## Calculated density and mean nearest-neighbour distance of crystals of space group Cmmm

For 14 crystals of space group Cmmm, the density and mean nearest-neighbour distance were calculated with CHGNet 0.3.0+D3(BJ). The program used was the chgnet package. The table below shows the results. Unlike the other columns, the mean atomic mass is fixed by the formula and needs no calculation.

```
crystal    density (g/cm³)  mean atomic mass (u)  mean nearest-neighbour distance (Å)
SiGeO4                 5.2                    27                               1.8123
TiCl2F2                2.3                    31                               2.0584
ScNbO4                 4.6                    34                               2.0156
GeSnO4                 6.4                    43                               1.9407
TiBr2F2                3.3                    49                               2.1412
ScGaIn2N4              7.1                    50                               2.1995
HfGeO4                 7.9                    53                               1.9420
La4NiO8                7.0                    57                               2.1339
HfSnO4                 8.0                    60                               2.0751
La4PdO8                7.2                    61                               2.1561
Ta2O5                  7.5                    63                               1.9442
La4PtO8                7.9                    68                               2.1606
HfBr2F2                4.3                    75                               2.2539
Cs4HBr2F               4.1                    89                               3.1287
```

The table shows a tendency for the mean atomic mass to increase with the mean nearest-neighbour distance. Some crystals do not fit this tendency. The tendency does not hold for TiBr2F2 and Ta2O5. For TiBr2F2, the mean nearest-neighbour distance is 2.1412 Å and the mean atomic mass is 49 u. For Ta2O5, they are 1.9442 Å and 63 u. So TiBr2F2 has the larger mean nearest-neighbour distance but the lower mean atomic mass.

A further exception is TiCl2F2 compared with HfGeO4. The mean nearest-neighbour distance of TiCl2F2 is larger (2.0584 Å versus 1.9420 Å), while its mean atomic mass is lower (31 u versus 53 u). Of all crystals in the table, Cs4HBr2F has the largest mean nearest-neighbour distance and SiGeO4 the smallest. The series La4NiO8 2.1339 Å, La4PdO8 2.1561 Å, La4PtO8 2.1606 Å differs in one element only, which moves down a group of the periodic table. Along the series the mean nearest-neighbour distance increases at every step. TiCl2F2 and HfSnO4 have nearly the same mean nearest-neighbour distance (2.0584 Å and 2.0751 Å), but clearly different mean atomic masses (31 u and 60 u).